Calculations with revTPSS in VASP give the formation energy, density and volume per atom of the 8 crystals that contain carbon shown in the table.

```
crystal	structure	formation energy (eV/atom)	density (g/cm³)	volume per atom (Å³)
SiC	zinc blende	-0.368	3.22	10.34
Sc2BC2	I4/mmm	-0.700	3.51	11.81
Ge8Sn3C	Pm	0.224	5.55	23.65
Ge4Sn3C	R3m	0.326	5.72	23.91
TaNbSi2C4	P3m1	-0.001	6.40	12.26
Zr2VC3	P-3m1	-0.798	6.46	11.53
Sn3C5	P-43m	1.054	6.63	13.04
Nb2VC3	P-3m1	-0.551	7.16	10.54
```

Reading down the formation energy column, the highest value is that of Sn3C5, 1.054 eV/atom, and the lowest value is that of Zr2VC3, -0.798 eV/atom. As a rule, though not without exception, a crystal with a higher formation energy also has a larger volume per atom. Compare SiC and Sc2BC2: the formation energy is -0.368 eV/atom for SiC and -0.700 eV/atom for Sc2BC2, so SiC has the higher formation energy. Its volume per atom, however, is smaller: 10.34 Å³ against 11.81 Å³. Averaged over the 3 crystals that contain tin, the formation energy is 0.535 eV/atom, compared with -0.484 eV/atom for the remaining crystals.